Mean nearest-neighbour distance and density of states near the Fermi level of elemental crystals

This table holds calculated mean nearest-neighbour distance and density of states near the Fermi level for 8 elemental crystals. The calculations used OFR2 and were run in VASP.

```
crystal,structure,mean nearest-neighbour distance (Å),DOS within 0.2 eV of the Fermi level (states/eV per atom)
Ba,bcc,4.3127,1.31
Sn,I4_1/amd,3.0167,0.46
Nb,bcc,2.8425,1.54
Ag,bcc,2.8005,0.28
Pt,hcp,2.7287,1.74
Rh,fcc,2.6763,1.29
Ni,fcc,2.4490,1.48
Fe,bcc,2.4187,0.90
```

No clear link between the mean nearest-neighbour distance and the density of states near the Fermi level is seen here. With 2.8425 Å and 2.8005 Å, the mean nearest-neighbour distances of Nb and Ag nearly match. Their densities of states near the Fermi level, 1.54 states/eV per atom and 0.28 states/eV per atom, do not.